# Calculated formation energy, maximum atomic spin moment and volume per atom of crystals of space group C2/c

The following table gathers calculated formation energy, maximum atomic spin moment and volume per atom for 12 crystals of space group C2/c. The calculations were performed in VASP 6.6.1 at the PBE+U level. The mean atomic mass depends only on the formula and is therefore not a calculated quantity.

| crystal | formation energy (eV/atom) | mean atomic mass (u) | max. spin moment of an atom (μB) | volume per atom (Å³) |
|---|---|---|---|---|
| Nb2NiHg2O8 | -1.95 | 60 | 1.80 | 13.03 |
| NiAgSi2O6 | -2.24 | 32 | 1.82 | 11.52 |
| VZnF5 | -2.93 | 30 | 1.90 | 13.28 |
| VCuGe2O6 | -1.91 | 36 | 2.02 | 11.97 |
| Sr4CrO6 | -2.85 | 45 | 2.10 | 14.96 |
| Ca3CrRuO6 | -2.58 | 34 | 3.52 | 12.49 |
| Na4Tl2Fe3O6 | -1.26 | 51 | 3.69 | 15.95 |
| MnAg2F5 | -2.04 | 46 | 3.88 | 14.86 |
| MnAg3As2O8 | -1.31 | 47 | 3.92 | 13.59 |
| FeHgF5 | -2.24 | 50 | 4.41 | 15.69 |
| NaCdFe2F9 | -2.67 | 32 | 4.42 | 12.99 |
| Gd4Pd4Ge3 | -0.87 | 116 | 6.99 | 20.75 |

Taken as a whole, the table shows the volume per atom increasing with the mean atomic mass, albeit not in every case. Compare Nb2NiHg2O8 with Sr4CrO6: the mean atomic mass is higher for Nb2NiHg2O8 (60 u, against 45 u), whereas the volume per atom is smaller (13.03 Å³, against 14.96 Å³). The tendency is also broken by VCuGe2O6 and VZnF5. Of the two, VCuGe2O6 has the higher mean atomic mass, 36 u as against 30 u, while its volume per atom (11.97 Å³) is nonetheless smaller than that of VZnF5 (13.28 Å³).